Shear modulus, elastic constant C44, formation energy and minimum optical phonon frequency in crystals of space group P3m1 that contain bismuth, computed values

Calculated values only: shear modulus, elastic constant C44, formation energy and minimum optical phonon frequency of 11 crystals of space group P3m1 that contain bismuth, obtained with VASP at the PBEsol level.

| crystal | shear modulus (GPa) | C44 (GPa) | formation energy (eV/atom) | min. optical phonon at Γ (cm⁻¹) |
|---|---|---|---|---|
| AlIn2Bi3 | 16.0 | 14.4 | 0.082 | 15.97 |
| Al2GaBi3 | 21.9 | 19.4 | 0.089 | 27.93 |
| Ga2BiAs | 25.3 | 22.4 | -0.049 | 30.80 |
| AlInBiP | 24.0 | 18.8 | -0.055 | 34.73 |
| Al3BiSbAs | 27.9 | 24.9 | -0.099 | 35.68 |
| NaLi5Bi2 | 18.3 | 12.5 | -0.510 | 37.20 |
| Ca2BiI | 5.1 | 1.0 | -1.201 | 46.51 |
| Ca2BiCl | 8.6 | 5.6 | -1.380 | 68.29 |
| InNi2AuBi | 37.0 | 43.3 | -0.077 | 77.91 |
| CaMg2BiAs | 29.1 | 33.3 | -0.724 | 81.71 |
| CaMg2BiP | 30.3 | 36.0 | -0.711 | 102.48 |

Sorting by minimum optical phonon frequency puts the crystals roughly, but not strictly, in order of falling formation energy. Not every pair fits. CaMg2BiP has 102.48 cm⁻¹ for the minimum optical phonon frequency and Ca2BiCl has 68.29 cm⁻¹, but the formation energy of CaMg2BiP (-0.711 eV/atom) is higher than that of Ca2BiCl (-1.380 eV/atom). Calculations of this kind do not show whether all of these crystals can be made. Some exist only on paper.